Volume per atom and density for a set of crystals of space group R-3m that contain gold

Given: the volume per atom and density of 12 crystals of space group R-3m that contain gold, as calculated with SevenNet-l3i5 in SevenNet. The mean atomic mass follows directly from the formula and is not a calculated value.

\begin{tabular}{lrrr}
\hline
crystal & volume per atom (Å³) & density (g/cm³) & mean atomic mass (u) \\
\hline
AgAuO2 & 15.544 & 9.0 & 84.21 \\
AlAuO2 & 11.186 & 9.5 & 63.99 \\
ScZn2AuPd4 & 15.858 & 10.4 & 99.80 \\
CuAu4 & 17.062 & 16.6 & 170.29 \\
LiAu4 & 17.433 & 15.1 & 158.96 \\
Mn2Ni4AuSi & 12.449 & 9.5 & 71.21 \\
InAuTe2 & 27.463 & 8.6 & 141.75 \\
AuPd & 16.769 & 15.0 & 151.69 \\
InAuSe2 & 22.883 & 8.5 & 117.43 \\
HfZn2AuPd4 & 16.128 & 12.0 & 116.49 \\
AuPt & 16.810 & 19.4 & 196.03 \\
CuAuO2 & 14.499 & 8.4 & 73.13 \\
\hline
\end{tabular}

Where the mean atomic mass is higher, the volume per atom tends to be larger as well. An exception: AuPt has a higher mean atomic mass than InAuTe2 (196.03 u against 141.75 u), and still its volume per atom of 16.810 Å³ is smaller than that of InAuTe2, 27.463 Å³. For the 3 crystals that contain oxygen, the mean volume per atom is 13.743 Å³. For the rest it is 18.095 Å³.